**Lattice parameter a and density of states near the Fermi level in crystals of space group P3m1 that contain bismuth**

Calculations with PBE in SIESTA give the lattice parameter a and density of states near the Fermi level shown here. The set holds 8 crystals of space group P3m1 that contain bismuth.

```
crystal       a (Å)  DOS within 0.2 eV of the Fermi level (states/eV per atom)
CuAuSnBi     4.4555                                                      0.442
AuPd3SnBi    4.7044                                                      0.502
PdPtBiSb     4.2941                                                      0.561
SrMgCuBi2    4.6242                                                      0.463
CoCuSnBi     4.1610                                                      0.719
InCuAu2Bi    4.6043                                                      0.390
NiAuSnBi     4.3068                                                      0.525
In2Au3SnBi3  4.8448                                                      0.440
```

- Density of states near the Fermi level and lattice parameter a tend to move in opposite directions. Where the density of states near the Fermi level is higher, the lattice parameter a is mostly smaller.
- AuPd3SnBi goes against this. Its density of states near the Fermi level is higher than that of CuAuSnBi, 0.502 states/eV per atom against 0.442 states/eV per atom. Yet its lattice parameter a is larger: 4.7044 Å against 4.4555 Å.
- The 5 crystals that contain gold have a mean lattice parameter a of 4.5832 Å. The others average 4.3598 Å.
- In2Au3SnBi3 has the largest lattice parameter a in the table, at 4.8448 Å. CoCuSnBi has the smallest lattice parameter a, at 4.1610 Å.